# Density of states near the Fermi level and distance to the site's neighbours for a set of point defects in crystals that contain copper

Calculated values of density of states near the Fermi level and distance to the site's neighbours are reported here for 9 point defects in crystals that contain copper. All calculations used PBEsol as implemented in VASP 6.6.1.

<table>
<tr><th>crystal</th><th>crystal structure</th><th>defect</th><th>DOS within 0.4 eV of the Fermi level (states/eV per atom)</th><th>mean distance to neighbours (Å)</th></tr>
<tr><td>Cu3Ag3Sn2</td><td>Pm</td><td>16.7% Ni</td><td>0.28</td><td>2.778</td></tr>
<tr><td>ZrCuSi2</td><td>P4/nmm</td><td>25% Ta</td><td>0.26</td><td>2.793</td></tr>
<tr><td>Al10Cu4Ru</td><td>R-3m</td><td>3.33% Cd</td><td>0.35</td><td>2.594</td></tr>
<tr><td>CuPdP</td><td>P-62m</td><td>11.1% S</td><td>0.41</td><td>2.505</td></tr>
<tr><td>SrCu4As2</td><td>R-3m</td><td>K-doped, cell of 28 atoms</td><td>0.24</td><td>3.352</td></tr>
<tr><td>Al2Cu</td><td>Cmcm</td><td>Hg-doped, cell of 36 atoms</td><td>0.32</td><td>2.803</td></tr>
<tr><td>ZnCuO2</td><td>P3m1</td><td>25% Bi</td><td>0.54</td><td>2.231</td></tr>
<tr><td>CuAu</td><td>P4/mmm</td><td>6.25% Ag</td><td>0.28</td><td>2.727</td></tr>
<tr><td>Cu3Sn4O12</td><td>Im-3</td><td>25% Ge</td><td>0.32</td><td>1.926</td></tr>
</table>

The density of states near the Fermi level ranges from 0.24 states/eV per atom for K-doped SrCu4As2 to 0.54 states/eV per atom for ZnCuO2 with 25% Bi. Where the distance to the site's neighbours is larger, the density of states near the Fermi level is usually lower. The tendency does not hold for CuPdP with 11.1% S compared with Cu3Sn4O12 with 25% Ge. With distance to the site's neighbours values of 2.505 Å and 1.926 Å, their densities of states near the Fermi level are 0.41 states/eV per atom and 0.32 states/eV per atom, so the density of states near the Fermi level of CuPdP with 11.1% S is higher.